Crystals of three elements: elastic constant C33, elastic constant C44 and maximum zone-centre phonon frequency without LO shift

Below are PET-MAD-S 1.6+D3(BJ) results for 9 crystals of three elements. The calculations were run in UPET and give the elastic constant C33, elastic constant C44 and maximum zone-centre phonon frequency without LO shift of each crystal.

| crystal | structure | C33 (GPa) | C44 (GPa) | max. phonon at Γ, no LO shift (cm⁻¹) |
|---|---|---|---|---|
| Hg2TeS | P3m1 | 84 | 10.69 | 243.2 |
| ZnPbSe2 | R3m | 24 | 5.20 | 256.4 |
| InGeTe3 | R-3 | 27 | 9.43 | 285.1 |
| Sn3Se4S2 | R3 | 36 | 9.93 | 310.9 |
| In5Sb3P2 | R3m | 98 | 20.78 | 321.4 |
| TiPbCl6 | R3 | 19 | 6.01 | 330.4 |
| Sr2CaF6 | P-3m1 | 122 | 38.16 | 378.0 |
| Al2InAs3 | I-4m2 | 96 | 45.81 | 380.7 |
| Al2InP3 | I-4m2 | 112 | 53.55 | 438.6 |

Sorting by maximum zone-centre phonon frequency without LO shift roughly sorts the crystals by elastic constant C44 as well. Where the maximum zone-centre phonon frequency without LO shift is higher, the elastic constant C44 is usually higher. The trend does not hold for TiPbCl6 and Hg2TeS. TiPbCl6 has a higher maximum zone-centre phonon frequency without LO shift than Hg2TeS (330.4 cm⁻¹ and 243.2 cm⁻¹). Its elastic constant C44 of 6.01 GPa is still lower than the 10.69 GPa of Hg2TeS. The maximum zone-centre phonon frequency without LO shift of Al2InP3 is the highest in this set, at 438.6 cm⁻¹. At the other end, Hg2TeS has a maximum zone-centre phonon frequency without LO shift of 243.2 cm⁻¹.